We calculate the change in volume per atom, density of states near the Fermi level and substitution energy of 14 niobium-doped crystals. We use r2SCAN+rVV10 and run the calculations in the unnamed code. The table below shows the results.

```
crystal  crystal structure                      defect  change in volume (%)  DOS within 0.4 eV of the Fermi level (states/eV per atom)  substitution energy (eV)
Cr2WP3               P-6m2  Nb-doped, cell of 24 atoms                   2.6                                                      0.500                     −0.81
Ni                     fcc  Nb-doped, cell of 27 atoms                   2.5                                                      1.112                     −0.43
VPt3S8               P-3m1  Nb-doped, cell of 36 atoms                   2.2                                                      0.328                     −0.97
IrO2              P4_2/mnm  Nb-doped, cell of 24 atoms                   1.8                                                      0.395                     −5.73
FeNi3           Cu3Au type  Nb-doped, cell of 32 atoms                   1.7                                                      0.593                      0.05
V3Co                 Pm-3n  Nb-doped, cell of 32 atoms                   1.4                                                      0.934                      0.55
Ti2Pd               I4/mmm  Nb-doped, cell of 27 atoms                   0.6                                                      0.707                      0.58
TiCo2          cubic Laves  Nb-doped, cell of 24 atoms                   0.6                                                      1.322                      0.48
RuMo               WC type  Nb-doped, cell of 36 atoms                   0.4                                                      0.904                     −0.07
Co3W              P6_3/mmc  Nb-doped, cell of 24 atoms                   0.3                                                      0.586                     −0.59
TaV2           cubic Laves  Nb-doped, cell of 24 atoms                   0.1                                                      1.344                      0.20
TaPd3               I4/mmm  Nb-doped, cell of 36 atoms                   0.1                                                      0.373                      0.18
HfPt3             P6_3/mmc  Nb-doped, cell of 32 atoms                  −0.3                                                      0.244                      2.22
ZrHfH4                Imma  Nb-doped, cell of 24 atoms                  −1.8                                                      0.263                      1.38
```

The change in volume per atom of Nb-doped Cr2WP3 is 2.6 %. This is the largest value here. The smallest value belongs to Nb-doped ZrHfH4, at −1.8 %. Crystals with a higher substitution energy mostly have a smaller change in volume per atom. Nb-doped Co3W has a substitution energy of −0.59 eV and a change in volume per atom of 0.3 %. Nb-doped V3Co has a higher substitution energy, 0.55 eV. Its change in volume per atom, 1.4 %, is nonetheless larger. This pair goes against the trend. The defects are neutral. Their energies are for atoms exchanged with the pure elements.